### Point defects in crystals that contain tellurium: calculated maximum atomic spin moment and maximum gap near the Fermi level

This section collects the maximum atomic spin moment and maximum gap near the Fermi level of 11 point defects in crystals that contain tellurium. Every value was obtained from r2SCAN calculations carried out in VASP.

```
crystal,crystal structure,defect,max. spin moment of an atom (μB),max. gap near the Fermi level (eV)
GeTe,R3m,3.7% Cr,3.923,0.3
PbTe,rock salt,"Mo-doped, cell of 32 atoms",3.034,0.3
GaInAg2Te4,I-4,"Ti-doped, cell of 40 atoms",0.889,0.5
Na2Cu2TeO6,C2/m,"P-doped, cell of 44 atoms",0.630,0.6
YSiTe3,–,"Si-on-Te antisite, sheet, cell of 40 atoms",0.446,1.0
Ga2TeS2,I4_1md,25% As,0.394,1.2
Li3SbTe4,P-43m,"P-doped, cell of 32 atoms",0.293,0.7
Zn3TeSeS,Imm2,"Ga-doped, cell of 30 atoms",0.255,0.9
Cd3TeSe2,Cmc2_1,"Sb-doped, cell of 36 atoms",0.205,0.6
Mg2InAgTe4,I-42m,"Pb-doped, cell of 40 atoms",0.114,0.9
BeTe,zinc blende,"close pair of Sb dopants, cell of 32 atoms",0.000,1.1
```

On the whole, the maximum gap near the Fermi level runs against the maximum atomic spin moment, with crystals of larger maximum atomic spin moment mostly showing a smaller maximum gap near the Fermi level. A counterexample is provided by the Si-on-Te antisite in YSiTe3, whose maximum atomic spin moment of 0.446 μB is larger than the 0.205 μB of Sb-doped Cd3TeSe2, while its maximum gap near the Fermi level of 1.0 eV is larger than that of Sb-doped Cd3TeSe2, which is 0.6 eV.